## Results for point defects in crystals that contain gallium: defect formation energy, outward shift of the neighbours and density of states near the Fermi level

The table lists the defect formation energy, outward shift of the neighbours and density of states near the Fermi level of 6 point defects in crystals that contain gallium, calculated with PBE in VASP 6.6.1.

```
crystal    crystal structure                                                defect  defect formation energy (eV)  mean outward shift of neighbours (Å)  DOS within 0.4 eV of the Fermi level (states/eV per atom)
AlGaAsN                  R3m                          As vacancy, cell of 27 atoms                        -0.522                                 -0.20                                                       0.13
GaCu6Pt               P4/mmm  Cu vacancy (next to 8 Cu and 4 Ga), cell of 31 atoms                         0.596                                 -0.03                                                       0.34
HfGa2Ag               P4/mmm                   Hf-on-Ga antisite, cell of 32 atoms                         1.006                                  0.03                                                       0.43
Al5GaAs5P               P3m1      P-on-Al antisite (site 2 of 5), cell of 36 atoms                         1.455                                  0.04                                                       0.29
Ga3Sb2As                P3m1                          As vacancy, cell of 23 atoms                         2.413                                 -0.18                                                       0.17
GaB5PN5                 P3m1             N vacancy (site 1 of 5), cell of 47 atoms                         3.235                                 -0.38                                                       0.05
```

With 0.04 Å, the P-on-Al antisite in Al5GaAs5P showed the largest outward shift of the neighbours of all entries. At the other end, the outward shift of the neighbours of the N vacancy in GaB5PN5 was -0.38 Å. When the crystals were compared pairwise, the one with the larger outward shift of the neighbours usually also had the higher density of states near the Fermi level. For the P-on-Al antisite in Al5GaAs5P and the Cu vacancy in GaCu6Pt, the relation was reversed: the P-on-Al antisite in Al5GaAs5P had the larger outward shift of the neighbours (0.04 Å, compared with -0.03 Å), yet its density of states near the Fermi level (0.29 states/eV per atom) was lower than that of the Cu vacancy in GaCu6Pt (0.34 states/eV per atom). The defects carried no charge, and the pure elements served as the reference for exchanged atoms in their energies.